## Sheets that contain titanium compared by minimum direct gap, electron affinity and ionisation energy

This table covers 8 sheets that contain titanium. Its columns hold the minimum direct gap, electron affinity and ionisation energy, which we obtain from HSE06 calculations in VASP. The calculations start from crystal structures that PBE+D3(BJ) has already relaxed.

| crystal | form | minimum direct gap (eV) | electron affinity (eV) | ionisation energy (eV) |
|---|---|---|---|---|
| TiS3 | 2 layers | 1.1 | 4.720 | 5.837 |
| HfTiS4 | single layer | 1.2 | 5.393 | 6.515 |
| Hf3TiS8 | 3 layers | 1.4 | 5.317 | 6.719 |
| TiS2 | single layer | 1.1 | 5.472 | 6.052 |
| HfTiN2Cl2 | 2 layers | 2.2 | 4.799 | 6.989 |
| TiBrN | single layer | 1.6 | 5.310 | 6.931 |
| Hf2TiSnS8 | 2 layers | 1.5 | 5.655 | 6.863 |
| TiSe2 | single layer | 1.7 | 5.266 | 6.661 |

The ionisation energy and the minimum direct gap mostly go up together in this table. Hf2TiSnS8 and TiSe2 break the tendency. The ionisation energy is higher for Hf2TiSnS8 (6.863 eV, against 6.661 eV), while the minimum direct gap is smaller for Hf2TiSnS8 (1.5 eV, against 1.7 eV).